The table lists the minimum optical phonon frequency, formation energy and mean nearest-neighbour distance of 13 crystals that contain niobium, calculated with PBE in CP2K 2026.2.

```
crystal	structure	min. optical phonon at Γ (cm⁻¹)	formation energy (eV/atom)	mean nearest-neighbour distance (Å)
NbCuO3	R-3	65.11	-1.86	1.9592
Ti2NbCN2	Immm	188.81	-1.35	2.1507
CaNbO3	cubic perovskite	-78.52	-2.72	2.1795
Sc3NbN4	Pm-3m	219.08	-1.84	2.2327
Nb2S5	Cmmm	-106.95	-0.65	2.3938
TaNbP2	Imm2	157.30	-1.01	2.5382
NbGaCo2	P4/mmm	141.48	-0.16	2.5456
TiNbSi2	Immm	71.77	-0.47	2.5872
TiNbRu2	P4/mmm	132.89	-0.48	2.6880
NbWMo2Ge8	Pmmm	116.05	-0.11	2.7220
NbMoGe4	P4/mmm	118.27	-0.20	2.7458
NbWMo2	Heusler	181.56	-0.10	2.7728
TaNbW2	F-43m	158.15	-0.07	2.7990
```

At 219.08 cm⁻¹, the minimum optical phonon frequency of Sc3NbN4 is the highest in the table. At −106.95 cm⁻¹, that of Nb2S5 is the lowest. There is no clear link between minimum optical phonon frequency and formation energy here.

In this table a negative frequency denotes an imaginary mode. Its presence means the structure is unstable as given.